## Crystals with the Heusler structure and their formation energy, Fermi velocity, mean nearest-neighbour distance and density of states near the Fermi level

This table collects calculated formation energy, Fermi velocity, mean nearest-neighbour distance and density of states near the Fermi level for 12 crystals with the Heusler structure, obtained with PBE as implemented in VASP 6.6.1.

| crystal | formation energy (eV/atom) | mean Fermi velocity (×10⁵ m/s) | mean nearest-neighbour distance (Å) | DOS within 0.2 eV of the Fermi level (states/eV per atom) |
|---|---|---|---|---|
| Sr2SmIn | -0.086 | 0.7 | 3.6735 | 3.4 |
| CoAg2Sb | 0.463 | 1.7 | 2.8627 | 1.5 |
| NbIrRu2 | 0.138 | 2.3 | 2.7035 | 2.1 |
| FeCo2Pt | 0.020 | 2.4 | 2.5426 | 1.4 |
| MgRh2Sn | -0.620 | 4.0 | 2.7468 | 0.5 |
| NbAlW2 | 0.137 | 4.4 | 2.7639 | 0.9 |
| Ni2CuSn | -0.144 | 6.1 | 2.5942 | 0.6 |
| MnAlAu2 | -0.264 | 7.9 | 2.7654 | 0.4 |
| Ag2PdSn | -0.079 | 9.0 | 2.8814 | 0.4 |
| LuMgHg2 | -0.427 | 9.6 | 3.0724 | 0.4 |
| Li2CuSn | -0.196 | 10.3 | 2.7307 | 0.3 |
| LiAl2Pd | -0.634 | 10.7 | 2.6432 | 0.2 |

The mean nearest-neighbour distance and the Fermi velocity show no clear relation in this table.